### Worked example: Poisson's ratio, band gap, shear modulus and Debye temperature of crystals of space group Fm-3m

Let us work through a set of 11 crystals of space group Fm-3m. Their Poisson's ratio, band gap, shear modulus and Debye temperature were calculated with VASP at the LDA level and are listed below.

```
crystal    Poisson's ratio  band gap (eV)  shear modulus (GPa)  elastic Debye temperature (K)
SrCaTi2O6           0.2502           1.82                  121                            749
BaSrTi2O6           0.2385           1.76                  125                            671
SrTi2SnO6           0.2696           1.34                  111                            645
BaSrHf2O6           0.2490           3.59                  113                            513
LiHf2BiO6           0.3030           1.01                   87                            451
Li3Ga               0.2391           0.00                   20                            378
Cs2NaScF6           0.2814           7.06                   27                            314
LiPt7               0.3356           0.00                  100                            309
LiAg7               0.3503           0.00                   39                            266
KW3                 0.3632           0.00                   56                            257
Ba6GeSnO2           0.2446           0.00                   28                            234
```

In most rows, the Debye temperature is higher when the band gap is larger. This is a tendency rather than a strict rule. An exception appears with Cs2NaScF6 and SrTi2SnO6. Although Cs2NaScF6 has the larger band gap (7.06 eV against 1.34 eV), its Debye temperature of 314 K is lower than the 645 K of SrTi2SnO6. If we pick out the 4 crystals that contain lithium, their mean band gap is 0.25 eV, compared with 2.22 eV for the remaining ones.

Calculations like these do not show whether all of these crystals can be made, and some of them exist only on paper.